Ionisation energy, electron affinity and band gap for a set of films with (001) faces

For 16 films with (001) faces, ionisation energy, electron affinity and band gap were computed at the HSE06@PBE level using GPAW 26.7.0 and are summarized in the table. The calculations used structures relaxed at the r2SCAN level.

```
crystal         crystal structure              film  ionisation energy (eV)  electron affinity (eV)  band gap (eV)
NaH(001)                rock salt            14.3 Å                   4.925                   0.828          4.096
NaCl(001)               rock salt             8.4 Å                   7.742                   1.369          6.373
NaSbO2(001)                  C2/c             4.4 Å                   5.687                   2.017          3.670
PbF2(001)                P4_12_12            12.1 Å                   7.490                   2.020          5.470
YN(001)                 rock salt            12.1 Å                   3.933                   2.577          1.356
ZrO2(001)                  P2_1/c            10.3 Å                   8.240                   2.789          5.450
InCl(001)                    Cmcm            11.3 Å                   5.455                   3.104          2.351
SiGe2(001)                   C2/c  12.9 Å, H-capped                   4.798                   3.332          1.465
PbS(001)                rock salt             8.9 Å                   4.819                   3.339          1.480
HfO2(001)                    Pnma            13.0 Å                   8.887                   3.387          5.500
PbSe(001)               rock salt             9.3 Å                   4.785                   3.595          1.191
AlAs(001)                    Pa-3             7.0 Å                   5.988                   3.615          2.373
CsI3(001)                    Pnma            10.1 Å                   6.549                   3.784          2.764
Na3SbS4(001)                I-43m             7.1 Å                   7.159                   3.850          3.309
BaMoS4(001)                I4_1/a            16.2 Å                   6.329                   4.179          2.150
Pb4TeSe2S(001)               C2/m            21.3 Å                   5.341                   4.306          1.035
```

Among the listed crystals, ionisation energy is highest for HfO2(001) (8.887 eV) and lowest for YN(001) (3.933 eV). A larger band gap is mostly accompanied by a higher ionisation energy. NaH(001) deviates from this trend: its band gap (4.096 eV) exceeds that of BaMoS4(001) (2.150 eV), yet its ionisation energy (4.925 eV) is lower than that of BaMoS4(001) (6.329 eV). The ionisation energy averages 7.605 eV over the 3 entries that contain oxygen and 5.793 eV over all other entries.